Table of formation energy, volume per atom and maximum atomic spin moment for crystals of space group Ibam

PBE+U calculations in VASP gave the formation energy, volume per atom and maximum atomic spin moment listed here for 10 crystals of space group Ibam. The mean atomic mass was derived from the formula alone.

```json
[
  {"crystal": "Eu2GeP2", "mean atomic mass (u)": 87.70, "formation energy (eV/atom)": -0.68, "volume per atom (Å³)": 25.72, "max. spin moment of an atom (μB)": 6.8},
  {"crystal": "Cs2FeO2", "mean atomic mass (u)": 70.73, "formation energy (eV/atom)": -1.35, "volume per atom (Å³)": 24.57, "max. spin moment of an atom (μB)": 3.7},
  {"crystal": "Gd2Co3Sn5", "mean atomic mass (u)": 108.48, "formation energy (eV/atom)": -0.34, "volume per atom (Å³)": 20.68, "max. spin moment of an atom (μB)": 6.9},
  {"crystal": "Eu2Cu3As2P2", "mean atomic mass (u)": 78.48, "formation energy (eV/atom)": -0.58, "volume per atom (Å³)": 19.50, "max. spin moment of an atom (μB)": 6.7},
  {"crystal": "Eu2Pd3P5", "mean atomic mass (u)": 77.80, "formation energy (eV/atom)": -0.70, "volume per atom (Å³)": 18.15, "max. spin moment of an atom (μB)": 6.7},
  {"crystal": "Eu2Ru3Si3Ge2", "mean atomic mass (u)": 83.66, "formation energy (eV/atom)": -0.52, "volume per atom (Å³)": 17.84, "max. spin moment of an atom (μB)": 6.7},
  {"crystal": "Eu2Cu2PtSi5", "mean atomic mass (u)": 76.65, "formation energy (eV/atom)": -0.48, "volume per atom (Å³)": 17.46, "max. spin moment of an atom (μB)": 6.7},
  {"crystal": "Gd2Cu3P4", "mean atomic mass (u)": 69.89, "formation energy (eV/atom)": -0.69, "volume per atom (Å³)": 16.77, "max. spin moment of an atom (μB)": 6.9},
  {"crystal": "Gd2Co3Ge5", "mean atomic mass (u)": 85.44, "formation energy (eV/atom)": -0.56, "volume per atom (Å³)": 16.66, "max. spin moment of an atom (μB)": 6.9},
  {"crystal": "Gd2Co3Si5", "mean atomic mass (u)": 63.17, "formation energy (eV/atom)": -0.74, "volume per atom (Å³)": 15.11, "max. spin moment of an atom (μB)": 6.9}
]
```

The formation energy ranged from -1.35 eV/atom for Cs2FeO2 to -0.34 eV/atom for Gd2Co3Sn5. A tendency showed between mean atomic mass and formation energy: the two mostly rose together. Against this tendency, Eu2GeP2 had a higher mean atomic mass than Eu2Cu2PtSi5 (87.70 u and 76.65 u) but a lower formation energy (-0.68 eV/atom and -0.48 eV/atom).